Quantum ESPRESSO 7.5 was used with PBE to calculate the band gaps of 18 crystals of two elements. The table gives the results. The structures used here come from an earlier relaxation with PBE+D3(BJ). Mean atomic mass depends only on the formula. It is not a result of the calculations.

| crystal | structure | band gap (eV) | mean atomic mass (u) |
|---|---|---|---|
| MoSe2 | R3m | 0.73 | 84.63 |
| InTe | P-6m2 | 0.20 | 121.21 |
| GeC | zinc blende | 1.65 | 42.32 |
| ScI3 | P-31m | 1.92 | 106.41 |
| GeC | rock salt | 0.00 | 42.32 |
| PtS2 | CdI2 type | 0.00 | 86.40 |
| MgBr2 | CdI2 type | 4.38 | 61.37 |
| GaSe | P6_3/mmc | 0.81 | 74.35 |
| AsI3 | P-31m | 1.85 | 113.91 |
| TiSe2 | CdI2 type | 0.00 | 68.60 |
| SbI3 | P-31m | 1.74 | 125.62 |
| YI3 | P-31m | 2.59 | 117.40 |
| AuSe | NiAs type | 0.00 | 137.97 |
| InS | P6_3/mmc | 0.82 | 73.44 |
| InTe | R3m | 0.21 | 121.21 |
| NbSe2 | CdI2 type | 0.00 | 83.62 |
| VS2 | CdI2 type | 0.00 | 38.35 |
| VSe2 | CdI2 type | 0.00 | 69.63 |

Averaged over the 4 crystals that contain iodine, the band gap is 2.02 eV. Averaged over the others, it is 0.63 eV. The band gap and the mean atomic mass are not clearly related here.